For 10 crystals that contain aluminium, we calculated the volume per atom and net spin moment per atom with PBE+U, using VASP 6.6.1, and collect the results in the following table. The mean atomic mass in the table is not a result of the calculations. It follows directly from the chemical formula.

| crystal | structure | volume per atom (Å³) | mean atomic mass (u) | net moment per atom (μB) |
|---|---|---|---|---|
| AlFeO3 | R-3 | 9.63 | 26.16 | 0.0 |
| LaMnAlO5 | P3_1 | 13.95 | 37.60 | 0.4 |
| Eu2AlFeF9 | P2_1 | 14.20 | 42.90 | 0.8 |
| Sr2Al3NiO8 | P2_1 | 14.32 | 31.63 | 0.2 |
| Gd2Al15Ga3Pd6 | R32 | 17.98 | 60.27 | 0.0 |
| EuAl10Au2 | Cmcm | 18.16 | 62.75 | 0.5 |
| Gd5Al9Ga6 | R-3m | 19.77 | 72.37 | 0.4 |
| Gd4ZrAl9In6 | R-3m | 21.62 | 82.60 | 0.0 |
| EuAl2Ge | Pnma | 22.46 | 69.64 | 1.8 |
| Eu3Al2GaSi3 | P6_3/mmc | 23.67 | 73.76 | 2.4 |

Looking down the table, one sees that the mean atomic mass mostly follows the volume per atom: crystals with a larger volume per atom usually have a higher mean atomic mass. Sr2Al3NiO8 is an exception to this trend: its volume per atom is larger than that of LaMnAlO5 (14.32 Å³ against 13.95 Å³), yet its mean atomic mass is lower (31.63 u against 37.60 u). The 3 crystals that contain oxygen have a mean volume per atom of 12.63 Å³, compared with 19.69 Å³ for the remaining crystals. At the two ends of the range in volume per atom are Eu3Al2GaSi3, with 23.67 Å³, and AlFeO3, with 9.63 Å³.